The table lists density of states near the Fermi level, outward shift of the neighbours and defect formation energy for 7 point defects in crystals that contain aluminium, calculated with r2SCAN+rVV10 in the unnamed code.

| crystal | crystal structure | defect | DOS within 0.4 eV of the Fermi level (states/eV per atom) | mean outward shift of neighbours (Å) | defect formation energy (eV) |
|---|---|---|---|---|---|
| Al3NiPt | Cm | Pt vacancy, −0.5% biaxial strain in the (11-20) plane, cell of 29 atoms | 0.255 | −0.04 | 3.4 |
| CaAl8Au4Si | P4mm | Au vacancy (site 1 of 4), cell of 27 atoms | 0.285 | −0.14 | 3.0 |
| TiAl6Mo | C2/m | Al vacancy (next to 8 Al, 2 Mo and 2 Ti), cell of 23 atoms | 0.358 | −0.02 | 2.0 |
| Al5Mo | R-3c | Mo vacancy, cell of 47 atoms | 0.257 | 0.00 | 1.7 |
| Al5Co4Pt | P4/mmm | Co-on-Al antisite (site 3 of 3), cell of 40 atoms | 0.361 | −0.02 | 1.4 |
| Al3GaIn2As6 | C2/m | Al vacancy (site 2 of 2), cell of 35 atoms | 0.216 | −0.10 | 1.2 |
| Al2NiRu | Heusler | Ru vacancy, cell of 31 atoms | 0.291 | −0.07 | 0.9 |

The Pt vacancy in Al3NiPt has the highest defect formation energy in the table (3.4 eV), the Ru vacancy in Al2NiRu the lowest (0.9 eV). In this table, defect formation energy does not follow density of states near the Fermi level in any clear way. Defect energies are for neutral defects, with atoms exchanged with the pure elements.